Crystals of four elements: density and volume per atom

This page gathers density and volume per atom for 20 crystals of four elements. None of these numbers are measured. They come from PET-MAD-S 1.6+D3(BJ) calculations run in UPET 0.3.1. The mean atomic mass does not come out of the calculations but follows from the chemical formula.

| crystal | structure | mean atomic mass (u) | density (g/cm³) | volume per atom (Å³) |
|---|---|---|---|---|
| In4Te2SeS | P3m1 | 103.19 | 5.45 | 31.42 |
| Ga4TeSeS2 | P3m1 | 68.70 | 4.72 | 24.16 |
| AlBiTeSe2 | R3m | 104.30 | 6.46 | 26.80 |
| AlIn3Sb2P2 | Cmm2 | 84.61 | 4.99 | 28.17 |
| GaInCu2Te4 | I-4 | 102.75 | 6.03 | 28.27 |
| Y2ScInN4 | R-3m | 49.20 | 6.23 | 13.11 |
| LaAgSeO | I4_1md | 85.44 | 7.09 | 20.00 |
| ZnBeTeSe | Pmm2 | 70.24 | 5.08 | 22.96 |
| MgZnHg2S4 | P3m1 | 77.39 | 5.55 | 23.14 |
| CsPbBrCl2 | P4/mmm | 98.18 | 4.33 | 37.67 |
| Ga3SbAsP | Cm | 72.80 | 5.18 | 23.34 |
| ScBi2SbTe6 | R3m | 135.03 | 6.79 | 33.00 |
| Li2NbCo3O8 | R-3m | 29.40 | 5.16 | 9.46 |
| La2CdNiO6 | R-3 | 54.49 | 7.28 | 12.43 |
| SrBiS2F | P4/nmm | 75.94 | 5.58 | 22.59 |
| ZrTiPb2O6 | P4mm | 64.95 | 7.96 | 13.55 |
| Y2ScAlN4 | C2/m | 38.22 | 5.24 | 12.11 |
| MgCdW2O8 | P2 | 52.70 | 7.54 | 11.61 |
| ZnCd3TeS3 | R3m | 78.30 | 5.09 | 25.56 |
| ZrSnSe2S2 | P3m1 | 72.00 | 4.92 | 24.31 |

CsPbBrCl2 comes out on top in volume per atom, at 37.67 Å³, while Li2NbCo3O8 sits at the bottom with 9.46 Å³. Crystals with a higher mean atomic mass tend to have a larger volume per atom as well, though not in every case. The tendency does not hold for LaAgSeO and ZrSnSe2S2. The mean atomic mass of LaAgSeO is 85.44 u and that of ZrSnSe2S2 is 72.00 u, but the volume per atom of LaAgSeO (20.00 Å³) is smaller than that of ZrSnSe2S2 (24.31 Å³). A further counterexample: SrBiS2F has a higher mean atomic mass than Ga4TeSeS2 (75.94 u and 68.70 u), yet the volume per atom of SrBiS2F is smaller, at 22.59 Å³ against 24.16 Å³ for Ga4TeSeS2. The mean volume per atom is 13.41 Å³ for the 5 crystals that contain oxygen and 25.11 Å³ for all others.